Computed band gaps for a set of crystals of space group P4mm that contain oxygen

The following table summarises calculated band gaps for 13 crystals of space group P4mm that contain oxygen, obtained with r2SCAN+rVV10 in VASP. The geometries were taken from an earlier relaxation with PBE+D3(BJ). The mean atomic mass given in the table is not a calculated result but follows directly from the chemical formula.

```
crystal    band gap (eV)  mean atomic mass (u)
CdPb3O4             1.63                   100
LuScI2O2            2.43                    84
LuScBr2O2           3.94                    69
CdSn3O4             0.39                    67
MgPbO2              1.82                    66
AgSbO2              0.81                    65
ZnCdSn2O4           0.77                    60
ZnCuSn2O4           0.00                    54
CuSnO2              0.00                    54
InCuO2              0.00                    53
MgZnSn2O4           1.60                    49
LiNbSb2O6           0.74                    44
GaCuO2              0.00                    41
```

On the whole, the band gap follows the mean atomic mass, with crystals of higher mean atomic mass mostly showing a larger band gap. Comparing CdSn3O4 with MgZnSn2O4 shows a departure from the tendency: CdSn3O4 has the higher mean atomic mass (67 u versus 49 u) but the smaller band gap (0.39 eV versus 1.60 eV). Separating the table into the 4 crystals that contain copper and the rest gives mean values of the band gap of 0.00 eV and 1.57 eV respectively.